Hydrogen interstitials in crystals that contain lead: density of states near the Fermi level and defect formation energy

Scope: 6 hydrogen interstitials in crystals that contain lead. Quantities: density of states near the Fermi level and defect formation energy. All were calculated with PBEsol in VASP.

| crystal | crystal structure | defect | DOS within 0.4 eV of the Fermi level (states/eV per atom) | defect formation energy (eV) |
|---|---|---|---|---|
| LaPb3 | P4/mmm | H interstitial, +1% biaxial strain in the (001) plane, cell of 33 atoms | 0.61 | 0.57 |
| BaNb2PbO6 | Fm-3m | H interstitial, cell of 31 atoms | 0.26 | 1.06 |
| Li3Pb | Fm-3m | H interstitial, cell of 33 atoms | 0.31 | 0.30 |
| Nb3Pb | Pm-3n | H interstitial, cell of 33 atoms | 1.07 | -0.36 |
| TiNbPb2O6 | P4/mmm | H interstitial, cell of 31 atoms | 0.19 | 1.14 |
| Y5Pb3 | P6_3/mcm | H interstitial, cell of 33 atoms | 0.66 | -0.80 |

Sorting by defect formation energy roughly reverses the order by density of states near the Fermi level. A higher defect formation energy mostly means a lower density of states near the Fermi level. An exception: the H interstitial in LaPb3 has a higher defect formation energy than the H interstitial in Li3Pb (0.57 eV, 0.30 eV), but a higher density of states near the Fermi level (0.61 states/eV per atom, 0.31 states/eV per atom). The defect formation energy of the H interstitial in TiNbPb2O6 is the highest in the set (1.14 eV). The defect formation energy of the H interstitial in Y5Pb3 is the lowest (-0.80 eV).

The defect energies assume neutral defects. Atoms added or removed come from or go to the pure elements.